Table of bulk modulus, shear modulus and volume per atom for crystals of three elements

For 7 crystals of three elements, the table gives the bulk modulus, shear modulus and volume per atom as calculated with vdW-DF-C09 in SIESTA.

```
crystal,structure,bulk modulus (GPa),shear modulus (GPa),volume per atom (Å³)
Cs2BrF,P4/mbm,21.5,10.17,32.3
In2SeS,P-6m2,35.1,16.96,27.8
ZrSnSe4,P-3m1,42.5,25.11,25.4
Ge3Te2Se,P3m1,53.8,35.07,25.9
Zn2SeS,R3m,72.0,23.90,20.7
WSO2,P4/mmm,180.6,90.11,17.0
ZrNF,half-Heusler,213.4,71.30,11.5
```

In most cases, a crystal with a larger volume per atom has a lower bulk modulus. One exception is Ge3Te2Se compared with ZrSnSe4: a larger volume per atom (25.9 Å³ against 25.4 Å³), but a higher bulk modulus (53.8 GPa against 42.5 GPa). Of all entries, Cs2BrF has the largest volume per atom (32.3 Å³) and ZrNF the smallest volume per atom (11.5 Å³).